### Calculated electron affinity, band gap, ionisation energy and mean nearest-neighbour distance for films that contain sodium

Below are the electron affinity, band gap, ionisation energy and mean nearest-neighbour distance of 12 films that contain sodium. Each value comes from a PBEsol calculation carried out in GPAW 26.7.0.

```
crystal          crystal structure                    film  electron affinity (eV)  band gap (eV)  ionisation energy (eV)  mean nearest-neighbour distance (Å)
NaAsBrF5(001)                    –  8 Å, Br at the surface                    4.48           2.93                   7.410                                1.909
Cs2NaInCl6(110)              Fm-3m                   7.4 Å                    3.60           3.27                   6.862                                2.725
Na2BrCl(110)                P4/mmm                   8.7 Å                    1.92           4.62                   6.548                                2.831
NaBr(001)                rock salt                  11.8 Å                    2.17           4.23                   6.393                                2.934
NaCl(110)                rock salt                   5.9 Å                    1.95           4.12                   6.063                                2.749
Na4SnS4(001)               P-42_1c                  13.9 Å                    3.85           2.06                   5.910                                2.571
Na4ZnCdS4(001)                I222                  21.8 Å                    2.74           2.10                   4.837                                2.539
Na2ZnSnO4(010)                C2/m                   4.7 Å                    3.95           0.21                   4.161                                2.039
NaSi2(001)                  P4_132                   6.4 Å                    3.95           0.19                   4.145                                2.551
Na3AlP2(001)                  Ibam                   6.7 Å                    3.07           0.95                   4.021                                2.579
NaZnP(100)                  P4/nmm                   8.0 Å                    2.94           0.70                   3.632                                2.560
Na2S(001)                     Pnma                   4.2 Å                    1.37           1.68                   3.050                                2.627
```

The band gap ranges from 0.19 eV for NaSi2(001) up to 4.62 eV for Na2BrCl(110). On the whole, the band gap is larger where the ionisation energy is higher, although the rule is not strict.

Not every pair fits, however. Compared with NaBr(001), NaAsBrF5(001) has the higher ionisation energy, 7.410 eV against 6.393 eV, and still its band gap of 2.93 eV is smaller than the 4.23 eV of NaBr(001). If we separate the 3 crystals that contain chlorine from the rest, their mean band gap is 4.00 eV, compared with 1.67 eV for the rest.